**Band gaps of crystals that contain oxygen**

The table below lists the band gaps of 8 crystals that contain oxygen, as calculated with PBE+D3 in CP2K. The geometries were taken from an earlier relaxation with PBE. The mean atomic mass is determined by the formula alone and does not come from the calculations.

| crystal | structure | band gap (eV) | mean atomic mass (u) |
|---|---|---|---|
| Mg3Cu2O5 | Immm | 0.00 | 28 |
| Si2As2O | I4/mmm | 0.00 | 44 |
| Sr2CuO3 | Immm | 0.00 | 48 |
| CdSnO3 | R32 | 0.37 | 56 |
| Cd3HgO4 | C2/m | 0.40 | 75 |
| SnSiO4 | P-42_1m | 1.61 | 35 |
| LaLuO3 | C2/m | 3.87 | 72 |
| Al3GaO6 | R32 | 4.49 | 25 |

The values of the band gap and of the mean atomic mass show no evident relation to each other in this table.